The mean nearest-neighbour distance, effective hole mass and effective electron mass of 9 crystals of space group Cm were computed with VASP, using r2SCAN+D3(BJ), and are shown in the following table.

| crystal | mean nearest-neighbour distance (Å) | hole mass (mₑ) | electron mass (mₑ) |
|---|---|---|---|
| Ga6Te4SeS | 2.4836 | 0.459 | 0.338 |
| In6Se5S | 2.6138 | 0.247 | 0.127 |
| GaIn3Se3S | 2.5365 | 0.296 | 0.154 |
| AlIn3Se4 | 2.5542 | 0.304 | 0.154 |
| AlIn7Te8 | 2.7721 | 0.223 | 0.330 |
| Zr2HfSnS8 | 2.5423 | 0.869 | 0.581 |
| InBi2SbS6 | 2.5513 | 0.949 | 0.294 |
| Si2Te3S | 2.3341 | 1.361 | 0.532 |
| Bi3SbTe2Se2S2 | 2.8447 | 0.230 | 0.273 |

On the whole, a larger mean nearest-neighbour distance goes together with a smaller effective hole mass in this table. Compare InBi2SbS6 with Ga6Te4SeS. The mean nearest-neighbour distance of InBi2SbS6 is larger (2.5513 Å against 2.4836 Å), while its effective hole mass is larger (0.949 mₑ against 0.459 mₑ), contrary to the tendency. Although GaIn3Se3S and InBi2SbS6 agree closely in mean nearest-neighbour distance (2.5365 Å, 2.5513 Å), they differ clearly in effective hole mass (0.296 mₑ, 0.949 mₑ). Of the crystals in the table, Bi3SbTe2Se2S2 has the largest mean nearest-neighbour distance (2.8447 Å) and Si2Te3S the smallest (2.3341 Å).